# Crystals of three elements, calculated electronic permittivity and minimum direct gap

For 10 crystals of three elements, electronic permittivity and minimum direct gap were calculated with LDA using Quantum ESPRESSO. The results are listed below. The calculations used structures previously relaxed with PBE+D3(BJ).

```
crystal	electronic relative permittivity	minimum direct gap (eV)
LiHO (P2_1/m)	2.724	4.6
CaH2O2 (P-3m1)	2.802	4.1
SrHCl (P4/nmm)	3.727	3.7
RbHO (P2_1/m)	2.552	3.0
SrHI (P4/nmm)	4.653	3.0
ZrNCl (R-3m)	5.741	2.1
CdH2O2 (P-3m1)	3.707	1.8
ZrPCl (P3m1)	10.376	1.8
WMoS4 (P-6m2)	12.405	1.5
WMoSe4 (P-6m2)	13.881	1.3
```

WMoSe4 has the highest electronic permittivity, 13.881, and RbHO the lowest, 2.552. Electronic permittivity generally runs against minimum direct gap: crystals whose minimum direct gap is larger mostly have a lower electronic permittivity. CaH2O2 and RbHO do not fit this pattern. Minimum direct gap is larger for CaH2O2 (4.1 eV against 3.0 eV), while its electronic permittivity is higher (2.802 against 2.552). The same deviation appears for SrHI and CdH2O2. With 3.0 eV against 1.8 eV, the minimum direct gap of SrHI is larger. Its electronic permittivity, 4.653, is nevertheless higher than that of CdH2O2, 3.707. The 6 entries that contain hydrogen have an average electronic permittivity of 3.361, compared with 10.601 for all other entries.